Crystals of space group P6_3/mmc: band gaps

Below are calculated band gaps for 9 crystals of space group P6_3/mmc. The values come from HSE06 calculations run in VASP 6.6.1. Geometries were taken from a prior relaxation with r2SCAN+rVV10. The mean atomic mass is not a result of the calculations. It follows from the formula.

| crystal | band gap (eV) | mean atomic mass (u) |
|---|---|---|
| WTe2 | 1.3 | 146 |
| WSe2 | 1.5 | 114 |
| MoSe2 | 1.4 | 85 |
| WS2 | 1.6 | 83 |
| Se2C | 0.0 | 57 |
| MoS2 | 1.5 | 53 |
| SiC | 1.7 | 20 |
| BN | 5.5 | 12 |
| C | 0.0 | 12 |

Replacing one element by the next one down its group lowers the band gap each time: WS2 1.6 eV, WSe2 1.5 eV, WTe2 1.3 eV. No systematic dependence of the band gap on the mean atomic mass is apparent. Splitting the table into the 3 crystals that contain carbon and the rest gives mean band gaps of 0.6 eV and 2.1 eV.